A table of effective hole masses for crystals of two elements

The table below lists the effective hole masses of 11 crystals of two elements, calculated with r2SCAN+D3(BJ) in VASP. The structures themselves were relaxed with PBE+D3(BJ), not with the method used for the values. The mean atomic mass is not a calculated result. It follows directly from the formula.

<table>
<tr><th>crystal</th><th>structure</th><th>hole mass (mₑ)</th><th>mean atomic mass (u)</th></tr>
<tr><td>PbO</td><td>Pmn2_1</td><td>3.00</td><td>111.6</td></tr>
<tr><td>Sb2Te3</td><td>Pnma</td><td>1.51</td><td>125.3</td></tr>
<tr><td>Bi2S3</td><td>Pnma</td><td>1.41</td><td>102.8</td></tr>
<tr><td>GeS2</td><td>P4_2/nmc</td><td>1.17</td><td>45.6</td></tr>
<tr><td>HgS</td><td>P3_221</td><td>1.00</td><td>116.3</td></tr>
<tr><td>SnS2</td><td>CdI2 type</td><td>0.73</td><td>60.9</td></tr>
<tr><td>Sb2S3</td><td>Pnma</td><td>0.58</td><td>67.9</td></tr>
<tr><td>SeS2</td><td>C2</td><td>0.46</td><td>47.7</td></tr>
<tr><td>InSe</td><td>P6_3/mmc</td><td>0.20</td><td>96.9</td></tr>
<tr><td>TeSe5</td><td>C2</td><td>0.20</td><td>87.1</td></tr>
<tr><td>InTe</td><td>R3m</td><td>0.16</td><td>121.2</td></tr>
</table>

The effective hole mass ranges from 0.16 mₑ for InTe up to 3.00 mₑ for PbO. Knowing the mean atomic mass of a crystal here tells you little about its effective hole mass.